Below are calculated shear modulus, transverse speed of sound and elastic constant C13 for 9 crystals that contain zirconium. Method: SevenNet-l3i5, program: SevenNet 0.13.0.

```
crystal	shear modulus (GPa)	transverse speed of sound (km/s)	C13 (GPa)
ZrMoN2 (P-3m1)	87.46	3.343	321
Zr2Hf3B4N (R3m)	92.82	3.160	150
ZrCoP (P-62m)	40.08	2.389	146
ZrCrN2 (P-3m1)	77.99	3.425	134
ZrH2 (I4/mmm)	17.77	1.789	123
Ba3Zr2Nb2O12 (R-3m)	90.65	4.017	109
Ba3Zr2HfO9 (P-3m1)	91.45	3.703	97
ZrTiGe2O6 (P4/mmm)	61.62	3.540	95
Zr5AuSn3 (P6_3/mcm)	42.43	2.247	67
```

Of all the crystals here, ZrH2 has the lowest shear modulus, 17.77 GPa, and Zr2Hf3B4N the highest, 92.82 GPa. Crystals with a higher shear modulus mostly have a higher transverse speed of sound as well, though not in every case. This does not hold for Zr2Hf3B4N and ZrTiGe2O6, though: the shear modulus of Zr2Hf3B4N is higher (92.82 GPa compared with 61.62 GPa), yet its transverse speed of sound is lower than that of ZrTiGe2O6 (3.160 km/s compared with 3.540 km/s). 3 of the crystals contain nitrogen. Their shear modulus averages 86.09 GPa, while the others come to 57.33 GPa.